**Crystals that contain copper, net spin moments per atom**

I ran RPBE calculations in SIESTA for 12 crystals that contain copper, and the table collects their net spin moments per atom. Structure relaxation was done earlier with PBE, and I kept those structures here. The mean atomic mass is not a calculated result. It follows from the formula.

```
crystal	net moment per atom (μB)	mean atomic mass (u)
CuCrO2 (C2/m)	0.00	37
Cu2GeO4 (I4_1/amd)	0.00	38
FeNi2Cu (P2/m)	1.00	59
Co3NiCu2 (Cm)	0.94	60
Co2Cu (I4/mmm)	1.08	60
CoCu (P-3m1)	0.81	61
CrCuAsBr (R3m)	0.75	68
Fe2Ni4CuPt (P2/m)	1.08	76
Mn2CuAuAs2 (P-4m2)	1.17	87
Fe2CuAuAs2 (P-4m2)	0.81	87
Mn2CuAuSb2 (Cm)	0.00	102
FeNi3CuPt3 (P-4m2)	0.76	110
```

Between mean atomic mass and net spin moment per atom there is no clear pattern in this table.